### The minimum direct gap and electron affinity of films with (001) faces

For 14 films with (001) faces, the table gives the minimum direct gap and electron affinity. These are calculated values, obtained with LDA in CP2K. The crystal structures were relaxed beforehand with r2SCAN.

| crystal | crystal structure | film | minimum direct gap (eV) | electron affinity (eV) |
|---|---|---|---|---|
| Cs2Se(001) | Pnma | 21.4 Å | 1.5 | 1.54 |
| NaMgF3(001) | Pnma | 10.7 Å | 5.7 | 2.64 |
| CaSe(001) | rock salt | 5.9 Å | 2.4 | 2.86 |
| SiGe(001) | C2/c | 4.8 Å, H-capped | 1.9 | 3.00 |
| Na4ZnCdS4(001) | I222 | 10.9 Å | 1.9 | 3.04 |
| YSc4N5(001) | I4/m | 4.6 Å | 0.5 | 3.11 |
| CsAgCl2(001) | Cmcm | 8.3 Å | 2.4 | 3.19 |
| MgInBr3(001) | Pnma | 7.6 Å | 3.4 | 3.33 |
| ScGaO3(001) | Pnma | 5.0 Å | 2.8 | 4.05 |
| CaMoO4(001) | I4_1/a | 5.7 Å | 3.5 | 4.12 |
| CaTiO3(001) | Pnma | 8.0 Å | 2.1 | 4.31 |
| Na3SbS4(001) | I-43m | 17.8 Å | 1.8 | 4.34 |
| AgBr(001) | rock salt | 14.2 Å | 1.9 | 5.22 |
| NaIO4(001) | I4_1/a | 8.5 Å | 2.5 | 5.85 |

Across the table, the electron affinity does not follow the minimum direct gap in any obvious way. The electron affinity is largest for NaIO4(001), with 5.85 eV, and smallest for Cs2Se(001), with 1.54 eV.